# Calculated minimum optical phonon frequency, isotopically pure lattice thermal conductivity at 300 K, density and mean nearest-neighbour distance for crystals of three elements

None of the numbers in this table were measured. They are the minimum optical phonon frequency, isotopically pure lattice thermal conductivity at 300 K, density and mean nearest-neighbour distance of 7 crystals of three elements, computed with PBEsol in the unnamed code.

<table>
<tr><th>crystal</th><th>min. optical phonon at Γ (cm⁻¹)</th><th>lattice thermal conductivity at 300 K, single isotopes (W/(m K))</th><th>density (g/cm³)</th><th>mean nearest-neighbour distance (Å)</th></tr>
<tr><td>In5AsP4 (Imm2)</td><td>48</td><td>33.17</td><td>5.0</td><td>2.55</td></tr>
<tr><td>Ga3In2P5 (I-4m2)</td><td>57</td><td>42.21</td><td>4.5</td><td>2.40</td></tr>
<tr><td>YCuS2 (Pnma)</td><td>33</td><td>3.46</td><td>4.6</td><td>2.36</td></tr>
<tr><td>GaIn2Bi3 (I-4m2)</td><td>23</td><td>3.05</td><td>7.2</td><td>2.83</td></tr>
<tr><td>Hf3GeO8 (Pmmm)</td><td>55</td><td>11.18</td><td>8.6</td><td>2.01</td></tr>
<tr><td>HgCdTe2 (P3m1)</td><td>22</td><td>1.90</td><td>6.9</td><td>2.81</td></tr>
<tr><td>Y2Si2O7 (C2/m)</td><td>110</td><td>8.18</td><td>4.0</td><td>1.74</td></tr>
</table>

Crystals with a larger mean nearest-neighbour distance tend to have a lower minimum optical phonon frequency. Compare In5AsP4 and YCuS2: the mean nearest-neighbour distance is larger for In5AsP4 (2.55 Å, against 2.36 Å), while the minimum optical phonon frequency is higher (48 cm⁻¹, against 33 cm⁻¹). No crystal here exceeds Y2Si2O7 in minimum optical phonon frequency, which reaches 110 cm⁻¹, and none falls below HgCdTe2, at 22 cm⁻¹.